Table: elastic constant C13, elastic constant C44 and Poisson's ratio of crystals that contain tantalum

The following table covers 12 crystals that contain tantalum. It shows their calculated elastic constant C13, elastic constant C44 and Poisson's ratio, obtained with SevenNet-0 in SevenNet 0.13.0.

```
crystal              C13 (GPa)  C44 (GPa)  Poisson's ratio
Cs2LuTa2O8 (P4/mmm)       27.9          4             0.33
SrCaTa2O6 (P4/mmm)        93.8         31             0.35
TaNbV2O10 (P4)            56.6         33             0.31
YTaSiGeO8 (I-4m2)        120.2         50             0.33
TaCo2Rh (P4/mmm)         185.6         60             0.39
Li2Ta2PbO7 (I4/mmm)       67.3         69             0.24
TaCo2Ir (P4/mmm)         178.8         72             0.38
TiTaSiC (R3m)            154.1         83             0.33
TaSi7C8 (R3m)            112.0         87             0.28
TaMoN2 (P-3m1)           201.4         99             0.34
ZrTaC2 (P4/mmm)          152.1        112             0.29
TaW2C3 (P-6m2)           234.0        113             0.34
```

Most crystals with a higher elastic constant C13 also have a higher elastic constant C44. This is a tendency, not a strict rule. TaCo2Rh and TaSi7C8 go against this tendency. TaCo2Rh has the higher elastic constant C13 of the two (185.6 GPa and 112.0 GPa), but its elastic constant C44 of 60 GPa is lower than that of TaSi7C8, which is 87 GPa.